Calculated product of resistivity and mean free path and Fermi velocity of crystals of the CsCl type

We calculated the product of resistivity and mean free path and Fermi velocity of 7 crystals of the CsCl type with PBEsol, using FLEUR MaX-R8.1. The results are given in the table. Before these calculations, the structures were relaxed with PBE.

```
crystal  resistivity × mean free path (×10⁻¹⁶ Ω m²)  mean Fermi velocity (×10⁵ m/s)
ScAl                                         19.799                           4.553
AlRh                                         17.087                           5.386
GaCo                                         14.165                           2.487
WMo                                           7.296                           6.243
NbW                                           6.824                           7.919
NbMo                                          6.407                           8.397
AlRu                                          5.629                           5.424
```

The Fermi velocity ranges from 2.487 ×10⁵ m/s for GaCo to 8.397 ×10⁵ m/s for NbMo. Where the product of resistivity and mean free path is larger, the Fermi velocity is usually lower. NbW and AlRu go against this tendency. The product of resistivity and mean free path of NbW is larger (6.824 ×10⁻¹⁶ Ω m² against 5.629 ×10⁻¹⁶ Ω m²), yet its Fermi velocity is higher (7.919 ×10⁵ m/s against 5.424 ×10⁵ m/s).